### Calculated energy above the bulk, mean nearest-neighbour distance and layer spacing for sheets that contain copper

For 7 sheets that contain copper, the energy above the bulk, mean nearest-neighbour distance and layer spacing were calculated with r2SCAN+D3(BJ). The calculations were done in the unnamed code. The table shows the results.

| crystal | form | energy above the bulk (J/m²) | mean nearest-neighbour distance (Å) | layer spacing (Å) |
|---|---|---|---|---|
| CuTe | 4 layers | 0.4 | 2.583 | 7.03 |
| Ca2CuBr2O2 | 2 layers | 0.3 | 2.375 | 8.62 |
| Cu2Bi2SeSO2 | 3 layers | 2.7 | 2.328 | 8.83 |
| Cu2WP2Cl2 | 4 layers | 0.4 | 2.265 | 5.19 |
| Cu2WS4 | 4 layers | 0.4 | 2.251 | 5.19 |
| CuSnO2 | 4 layers | 0.3 | 1.997 | 4.49 |
| Cu2SO4 | 3 layers | 0.6 | 1.595 | 3.63 |

Crystals with a larger layer spacing tend to have a larger mean nearest-neighbour distance as well. This is a general trend and not a strict rule. Comparing Cu2Bi2SeSO2 and CuTe shows an exception. The layer spacing is larger for Cu2Bi2SeSO2 (8.83 Å) than for CuTe (7.03 Å). The mean nearest-neighbour distance, however, is smaller for Cu2Bi2SeSO2 (2.328 Å) than for CuTe (2.583 Å). Cu2Bi2SeSO2 has a layer spacing of 8.83 Å. This is the largest layer spacing in the table. Cu2SO4 has the smallest layer spacing, at 3.63 Å.